### Crystals of three elements: mean nearest-neighbour distance and formation energy

For 8 crystals of three elements I calculated the mean nearest-neighbour distance and formation energy with TM, using VASP, and collected the results below.

| crystal | mean nearest-neighbour distance (Å) | formation energy (eV/atom) |
|---|---|---|
| In3BiP2 (I-4m2) | 2.62 | 0.00 |
| GaAgTe2 (I-42d) | 2.66 | -0.18 |
| Nb2NiPt (Pmm2) | 2.72 | -0.36 |
| Ta6Si2Ge (P-62m) | 2.62 | -0.44 |
| BaTiS3 (cubic perovskite) | 2.60 | -1.80 |
| CaSnO3 (R-3) | 2.11 | -2.42 |
| CaTiO3 (R-3) | 1.98 | -3.21 |
| LaNbO4 (I4_1/a) | 1.98 | -3.25 |

The highest formation energy belongs to In3BiP2 (0.00 eV/atom), the lowest to LaNbO4 (-3.25 eV/atom). As a rule, though with exceptions, the formation energy is higher where the mean nearest-neighbour distance is larger.

Compare Nb2NiPt and In3BiP2: Nb2NiPt has a mean nearest-neighbour distance of 2.72 Å and In3BiP2 one of 2.62 Å, so Nb2NiPt has the larger mean nearest-neighbour distance. Its formation energy is lower, though: -0.36 eV/atom for Nb2NiPt, 0.00 eV/atom for In3BiP2. With mean nearest-neighbour distance values of 2.62 Å and 2.60 Å, In3BiP2 and BaTiS3 are almost level. Their formation energy is not, at 0.00 eV/atom for In3BiP2 and -1.80 eV/atom for BaTiS3. Splitting the table: 3 crystals contain oxygen, and their mean formation energy is -2.96 eV/atom, against -0.56 eV/atom for the remaining ones.